**Density of states near the Fermi level and work function in films with (001) faces**

With LDA in GPAW 26.7.0, we calculate the density of states near the Fermi level and work function of 13 films with (001) faces and list them below. The structures come from an earlier relaxation with PBEsol.

| crystal | crystal structure | film | DOS within 0.2 eV of the Fermi level (states/eV per atom) | work function (eV) |
|---|---|---|---|---|
| Li9Al4(001) | P-1 | 5.1 Å | 0.3 | 3.000 |
| HfNi3Si4(001) | – | 11 Å, Hf at the surface | 0.4 | 4.480 |
| Li(001) | fcc | 15.1 Å | 0.4 | 3.017 |
| Si2Sn9(001) | – | 9 Å, Si at the surface | 0.5 | 4.208 |
| Ti3O5(001) | – | 10 Å, Ti at the surface | 0.5 | 3.559 |
| Ti2WO5(001) | – | 10 Å, W at the surface | 0.5 | 4.757 |
| Co3RuSi4(001) | – | 9 Å, Ru at the surface | 0.5 | 4.693 |
| BaPtSi(001) | – | 10 Å, Pt at the surface | 0.5 | 3.273 |
| Ta2NbSi2Ge4(001) | – | 13 Å, Ge at the surface | 0.7 | 4.583 |
| MnAlGe(001) | P4/nmm | 11.7 Å | 0.7 | 4.732 |
| V(001) | bcc | 8.9 Å | 1.1 | 3.999 |
| FeCo3(001) | – | 8 Å, Fe at the surface | 1.2 | 5.425 |
| Co2C(001) | Pnnm | 11.4 Å | 1.2 | 4.964 |

We find the largest work function for FeCo3(001), at 5.425 eV, and the smallest work function for Li9Al4(001), at 3.000 eV. Crystals with a higher density of states near the Fermi level mostly have a larger work function as well. The tendency fails for V(001) against Ti2WO5(001): the density of states near the Fermi level of V(001) is higher (1.1 states/eV per atom versus 0.5 states/eV per atom), and still its work function is smaller (3.999 eV versus 4.757 eV). Splitting the table, we find a mean work function of 5.027 eV among the 3 crystals that contain cobalt and 3.961 eV among the remaining ones.